Listed below are the calculated distance to the site's neighbours and substitution energy of 9 point defects in crystals that contain calcium. All values come from r2SCAN calculations carried out in VASP.

| crystal | crystal structure | defect | mean distance to neighbours (Å) | substitution energy (eV) |
|---|---|---|---|---|
| Ca2Cu6P5 | I4/mmm | Hf-doped, cell of 26 atoms | 3.080 | 2.3 |
| CaC2 | C2/c | P-doped, cell of 24 atoms | 1.610 | 1.2 |
| CaSe | rock salt | Te-doped, cell of 32 atoms | 3.072 | 1.0 |
| CaZn2O3 | P3m1 | Fe-doped, cell of 24 atoms | 1.994 | 1.0 |
| CaPt2 | cubic Laves | In-doped, cell of 24 atoms | 2.711 | 0.5 |
| CaPtSi3 | I4mm | Ba-doped, cell of 25 atoms | 3.310 | 0.4 |
| CaHgGeSb2 | P-6m2 | Sc-doped, cell of 30 atoms | 3.487 | 0.1 |
| CaN2 | I4/mmm | B-doped, cell of 24 atoms | 1.293 | -0.1 |
| CaMg3 | Fm-3m | Au-doped, cell of 32 atoms | 3.016 | -0.8 |

Knowing the substitution energy of a crystal in this table gives no clear indication of its distance to the site's neighbours. The distance to the site's neighbours ranges from 1.293 Å for B-doped CaN2 to 3.487 Å for Sc-doped CaHgGeSb2. The defects are neutral, and their energies refer to atoms exchanged with the pure elements.